**A table of mean nearest-neighbour distances for crystals of space group Imm2**

For 9 crystals of space group Imm2 we calculated the mean nearest-neighbour distances with PBE, using CP2K, and the results are collected in the table below. The mean atomic mass is not a result of the calculations but follows directly from the formula.

```
crystal     mean nearest-neighbour distance (Å)  mean atomic mass (u)
GeSb2Te2S2                               2.6465                    91
GaIn2As2P                                2.5561                    80
Al2InAs3                                 2.5094                    66
SiGe5                                    2.4558                    65
Si7Sn3                                   2.4499                    55
In3AsPN                                  2.4428                    77
Al4GaP5                                  2.3839                    33
AlInBAs3                                 2.3686                    63
Ge5C                                     2.1890                    63
```

- There is a general tendency for the mean nearest-neighbour distance to be larger where the mean atomic mass is higher.
- In3AsPN and SiGe5 go against this tendency: with a mean atomic mass of 77 u, In3AsPN exceeds SiGe5 (65 u) in this respect, yet its mean nearest-neighbour distance, 2.4428 Å, is smaller than that of SiGe5, 2.4558 Å.
- The same holds for Ge5C relative to Al4GaP5, where the mean atomic mass is higher for Ge5C (63 u versus 33 u) while the mean nearest-neighbour distance is smaller for Ge5C, at 2.1890 Å against 2.3839 Å.
- GeSb2Te2S2 stands out with the largest mean nearest-neighbour distance, 2.6465 Å, whereas the smallest value, 2.1890 Å, is found for Ge5C.